### Band gap, formation energy and volume per atom of crystals of space group Cm

Calculations with PBE in VASP 6.6.1 were performed for 12 crystals of space group Cm, and the resulting band gap, formation energy and volume per atom are collected in the table below. Unlike the other columns, the mean atomic mass was not calculated but derived from the formula. It is usual for band gaps obtained with PBE to be smaller than those measured.

```
crystal,band gap (eV),mean atomic mass (u),formation energy (eV/atom),volume per atom (Å³)
Ba4Zn2BiSb3,0.25,125.43,-0.84,37.278
In3CuSn,0.00,105.34,0.08,24.203
Ga5InSb5As,0.00,95.60,-0.16,29.935
ZrHf5C3N3,0.00,88.48,-1.44,12.191
Ga5InSb3As2P,0.00,84.13,-0.22,27.215
TaNbSbPS2,0.00,81.78,-0.62,19.467
Ga2In4As3N3,0.00,72.13,0.02,20.335
Rb6AlTlO6,1.37,60.01,-1.49,22.233
YZr2Al3Ni3,0.00,58.71,-0.64,16.759
ScAlGa6In4N12,0.63,46.57,-0.37,13.316
Si2GeSn3C6,1.07,46.42,0.48,13.675
B2AsN,0.00,27.64,-0.05,10.911
```

The volume per atom ranges from 10.911 Å³ for B2AsN to 37.278 Å³ for Ba4Zn2BiSb3. As a rule, the crystals with the larger volume per atom are also those with the higher mean atomic mass. This does not hold for Rb6AlTlO6 and ZrHf5C3N3. The volume per atom of Rb6AlTlO6 is larger (22.233 Å³ against 12.191 Å³), but its mean atomic mass is lower (60.01 u against 88.48 u). Averaged over the 4 crystals that contain antimony, the volume per atom is 28.474 Å³, and averaged over the others, 16.703 Å³.